### Mean nearest-neighbour distance and electron–phonon coupling constant calculated for crystals that contain silver

Using the unnamed code, the mean nearest-neighbour distance and electron–phonon coupling constant of the 12 crystals that contain silver collected in this table were computed with PBEsol.

| crystal | structure | mean nearest-neighbour distance (Å) | electron–phonon coupling λ |
|---|---|---|---|
| Ag3Pt | Cu3Au type | 2.83 | 0.13 |
| Cu2Ag | Immm | 2.56 | 0.15 |
| AgPd | Pmmn | 2.76 | 0.16 |
| Ag5Pt3 | R-3m | 2.80 | 0.16 |
| AgPt | WC type | 2.77 | 0.21 |
| InAg3 | Cu3Au type | 2.93 | 0.30 |
| Ag5Sn | C2 | 2.90 | 0.30 |
| InAg6Sn | Fm-3m | 2.94 | 0.33 |
| TiAlCuAg | P4mm | 2.63 | 0.35 |
| Ag3Sn | I4/mmm | 2.95 | 0.36 |
| AlAg | R-3m | 2.77 | 0.40 |
| Cu4AgSn | F-43m | 2.59 | 0.43 |

Among these crystals, Ag3Sn has the largest mean nearest-neighbour distance, 2.95 Å, and Cu2Ag the smallest mean nearest-neighbour distance, 2.56 Å. Within this set, the electron–phonon coupling constant does not follow the mean nearest-neighbour distance in any obvious way. For AgPd and AlAg, the mean nearest-neighbour distance is nearly identical (2.76 Å and 2.77 Å), whereas the electron–phonon coupling constant differs markedly (0.16 and 0.40).